Let's start with the table. It has 9 point defects in crystals that contain carbon, and the distance to the site's neighbours, maximum gap near the Fermi level and change in volume per atom for each come from calculations with PBEsol in VASP.

| crystal | crystal structure | defect | mean distance to neighbours (Å) | max. gap near the Fermi level (eV) | change in volume (%) |
|---|---|---|---|---|---|
| SrCO3 | R-3c | Cd-doped, cell of 40 atoms | 2.345 | 4.1 | -3.034 |
| C | diamond | 6.25% N | 1.603 | 2.4 | 1.131 |
| Si5SnC6 | R3 | Sb-doped, cell of 48 atoms | 2.107 | 2.2 | 0.113 |
| SiCO4 | I4_1md | As-doped, cell of 24 atoms | 1.734 | 1.8 | 4.047 |
| Si3GeC4 | P3m1 | 8.33% In | 2.123 | 1.6 | 3.042 |
| Si4SnC5 | I-4 | B-doped, cell of 40 atoms | 1.973 | 1.3 | 1.151 |
| GeC | P6_3mc | 6.25% N, −2% biaxial strain in the (0001) plane | 1.995 | 0.9 | 0.142 |
| VInC2 | Cm | 11.1% Hf, +1.5% biaxial strain in the (11-20) plane | 2.150 | 0.7 | -0.464 |
| ZrSiC2 | P6_3mc | 12.5% Sc | 2.152 | 0.4 | -0.517 |

The distance to the site's neighbours spans from 1.603 Å for C with 6.25% N up to 2.345 Å for Cd-doped SrCO3. There's a tendency here in the other direction. Where the change in volume per atom is larger, the distance to the site's neighbours is usually smaller. Against the trend, Si3GeC4 with 8.33% In has a larger change in volume per atom than C with 6.25% N, 3.042 % against 1.131 %, and a distance to the site's neighbours that is larger, 2.123 Å against 1.603 Å.